The following 6 films with (10-10) faces are listed with their work function and net spin moment per atom, as calculated in the unnamed plane-wave code with HSE06. The calculations use structures relaxed earlier with PBEsol.

| crystal | crystal structure | film | work function (eV) | net moment per atom (μB) |
|---|---|---|---|---|
| Ba2TiMnSe6(10-10) | P-3m1 | 18.0 Å | 4.19 | 0.30 |
| Mn2ZnO6(10-10) | P-31m | 12.4 Å | 8.07 | 0.44 |
| CrAg2O2(10-10) | – | 10 Å, Ag at the surface | 4.59 | 0.56 |
| NaCr2Ag3O4(10-10) | – | 10 Å, Na at the surface | 3.21 | 0.57 |
| MnInCu4(10-10) | P6_3mc | 8.4 Å | 4.32 | 0.72 |
| Cr2CuAg3O4(10-10) | – | 10 Å, Cu at the surface | 4.92 | 0.57 |

Work function ranges from 3.21 eV for NaCr2Ag3O4(10-10) to 8.07 eV for Mn2ZnO6(10-10). For these crystals, work function and net spin moment per atom are not related in any evident way.